**Effective hole mass, volume per atom and density for a set of crystals that contain tungsten**

For 13 crystals that contain tungsten, effective hole mass, volume per atom and density were computed at the PBE+D3(BJ) level using GPAW 26.7.0 and are summarized in the table. The synthesisability of these crystals is outside the scope of such calculations. Some have not been prepared and are known only theoretically.

| crystal | hole mass (mₑ) | volume per atom (Å³) | density (g/cm³) |
|---|---|---|---|
| W3MoTe4Se4 (Pm) | 1.15 | 22.07 | 9.24 |
| W3MoTe2Se6 (Pmm2) | 0.98 | 20.89 | 9.12 |
| WMoTeSe3 (Pmn2_1) | 1.10 | 20.84 | 8.56 |
| WMoTe2S2 (Cm) | 0.87 | 20.38 | 8.14 |
| WMoSe4 (C2/m) | 0.90 | 19.75 | 8.35 |
| W4Se5S3 (P3m1) | 0.94 | 18.88 | 8.99 |
| W3MoSe4S4 (P3m1) | 0.76 | 18.52 | 8.16 |
| W2SeS3 (P3m1) | 0.68 | 17.96 | 8.37 |
| W2MoSeS5 (Cm) | 0.68 | 17.71 | 7.32 |
| W2Mo2SeS7 (Pm) | 0.72 | 17.59 | 6.79 |
| WMo3S8 (Pm) | 0.68 | 17.50 | 5.76 |
| WMo3S8 (Pmm2) | 0.70 | 17.30 | 5.83 |
| WMoS4 (Pm) | 0.67 | 17.27 | 6.54 |

The highest density is found for W3MoTe4Se4, the lowest density for WMo3S8 (Pm). The data show a general trend of density rising with volume per atom. For WMoTe2S2 and W2SeS3 the trend does not hold: WMoTe2S2 has the larger volume per atom (20.38 Å³, 17.96 Å³ for W2SeS3), and its density of 8.14 g/cm³ is lower than the 8.37 g/cm³ of W2SeS3. The relation used is density = 1.6605 × mean atomic mass / volume per atom, with mass in u, volume in Å³ and density in g/cm³. For the subset of 9 crystals that contain selenium, the mean density is 8.32 g/cm³. For the remaining crystals it is 6.57 g/cm³.